Collected here are the maximum gap near the Fermi level and defect formation energy of 8 sulfur interstitials, as obtained from PBE+D3(BJ) calculations in VASP.

| crystal | crystal structure | defect | max. gap near the Fermi level (eV) | defect formation energy (eV) |
|---|---|---|---|---|
| ZrHfS4 | P-3m1 | S interstitial, cell of 37 atoms | 0.35 | 1.171 |
| Sn2SeS3 | C2/m | S interstitial, cell of 25 atoms | 0.33 | 1.287 |
| Ga2SeS | R3m | S interstitial, cell of 53 atoms | 1.01 | 0.152 |
| SnS2 | CdI2 type | S interstitial, +1.6% biaxial strain in the (0001) plane, cell of 28 atoms | 0.54 | 2.062 |
| Ga8Te2Se5S | Pm | S interstitial, cell of 33 atoms | 0.67 | 1.174 |
| ZnCdP2S6 | C2 | S interstitial, cell of 31 atoms | 1.61 | 1.673 |
| WMoS4 | P-3m1 | S interstitial, cell of 49 atoms | 0.36 | 2.272 |
| HfS2 | CdI2 type | S interstitial, −1% biaxial strain in the (0001) plane, cell of 28 atoms | 0.85 | 4.234 |

Here, maximum gap near the Fermi level and defect formation energy vary without any clear connection between them. Of all the entries, the S interstitial in ZnCdP2S6 reaches the largest maximum gap near the Fermi level and the S interstitial in Sn2SeS3 the smallest maximum gap near the Fermi level, at 1.61 eV and 0.33 eV respectively.

Here the defects carry no charge, and their energies are taken with the pure elements as the source and sink of atoms.